A table of point defects in crystals that contain tin with their maximum atomic spin moment and substitution energy

For 10 point defects in crystals that contain tin, the maximum atomic spin moment and substitution energy given below were calculated with PBE+D3(BJ) using GPAW 26.7.0.

```
crystal	crystal structure	defect	max. spin moment of an atom (μB)	substitution energy (eV)
TiSnSe4	P-3m1	V-doped, +1% biaxial strain in the (0001) plane, cell of 24 atoms	1.347	1.7
PtSnSeS3	Pm	V-doped, cell of 24 atoms	1.247	-0.1
TiSnSeS3	P3m1	V-doped, cell of 24 atoms	1.003	1.7
TiSn2S6	P-3m1	V-doped, cell of 36 atoms	0.993	1.8
HfSnS4	P-3m1	V-doped, cell of 24 atoms	0.917	-0.3
WSnSe4	P-6m2	V-doped, cell of 24 atoms	0.485	-1.9
TiSnF8	Cmmm	Bi-doped, cell of 40 atoms	0.213	7.0
SnSeS	P6_3mc	P-doped, +0.75% biaxial strain in the (0001) plane, cell of 24 atoms	0.148	1.9
GeSnS4	P3m1	In-doped, cell of 24 atoms	0.073	0.8
HfPtSnSe6	P3m1	Ti-doped, cell of 36 atoms	0.020	-1.9
```

The substitution energy and the maximum atomic spin moment vary here without a clear connection. The defects considered are neutral. Atoms removed or added are exchanged with the pure elements.